For 16 films that contain magnesium, we collect here the ionisation energy, surface energy and band gap as calculated with r2SCAN using the unnamed plane-wave code.

<table>
<tr><th>crystal</th><th>crystal structure</th><th>film</th><th>ionisation energy (eV)</th><th>surface energy (J/m²)</th><th>band gap (eV)</th></tr>
<tr><td>MgCdSe2(11-20)</td><td>R3m</td><td>8.6 Å</td><td>6.3</td><td>0.441</td><td>2.482</td></tr>
<tr><td>MgZnSeS(11-20)</td><td>P3m1</td><td>12.1 Å</td><td>6.3</td><td>0.392</td><td>2.999</td></tr>
<tr><td>MgZn2Te3(100)</td><td>Imm2</td><td>10.9 Å</td><td>5.6</td><td>0.330</td><td>2.438</td></tr>
<tr><td>MgO(110)</td><td>rock salt</td><td>22.3 Å</td><td>4.8</td><td>2.484</td><td>2.760</td></tr>
<tr><td>Mg4Zn3O7(100)</td><td>C2/m</td><td>9.5 Å</td><td>4.4</td><td>1.435</td><td>2.148</td></tr>
<tr><td>CaMg2Sb2(10-11)</td><td>P-3m1</td><td>10.6 Å</td><td>5.1</td><td>0.813</td><td>1.280</td></tr>
<tr><td>Mg4VO5(001)</td><td>I4/m</td><td>6.4 Å</td><td>1.9</td><td>1.139</td><td>0.377</td></tr>
<tr><td>La2MgMnO6(11-20)</td><td>R-3</td><td>11.0 Å</td><td>6.0</td><td>1.326</td><td>1.909</td></tr>
<tr><td>MgZn3O4(11-20)</td><td>R3m</td><td>8.1 Å</td><td>5.8</td><td>1.242</td><td>2.004</td></tr>
<tr><td>MgSe(11-20)</td><td>wurtzite</td><td>4.2 Å</td><td>6.7</td><td>0.451</td><td>3.730</td></tr>
<tr><td>MgSiO3(11-20)</td><td>R-3</td><td>7.1 Å</td><td>6.9</td><td>1.571</td><td>4.205</td></tr>
<tr><td>MgGeO3(10-11)</td><td>R-3</td><td>8.2 Å</td><td>6.1</td><td>1.824</td><td>3.079</td></tr>
<tr><td>MgTaNbO6(100)</td><td>P-42_1m</td><td>4.7 Å</td><td>8.3</td><td>1.117</td><td>3.533</td></tr>
<tr><td>MgCd2O3(11-20)</td><td>P3m1</td><td>8.7 Å</td><td>5.6</td><td>0.952</td><td>1.269</td></tr>
<tr><td>Mg2CdSeS2(010)</td><td>Cmc2_1</td><td>3.6 Å</td><td>6.4</td><td>0.421</td><td>3.517</td></tr>
<tr><td>MgTe(001)</td><td>rock salt</td><td>9.0 Å</td><td>5.3</td><td>0.308</td><td>1.068</td></tr>
</table>

There is a general trend for the ionisation energy to be higher where the band gap is larger. MgO(110) does not fit this tendency: its band gap is larger than that of La2MgMnO6(11-20) (2.760 eV against 1.909 eV), yet its ionisation energy is lower (4.8 eV against 6.0 eV). Likewise, the band gap of Mg4Zn3O7(100) (2.148 eV) is larger than that of MgCd2O3(11-20) (1.269 eV), even though the ionisation energy of Mg4Zn3O7(100) is lower: 4.4 eV against 5.6 eV.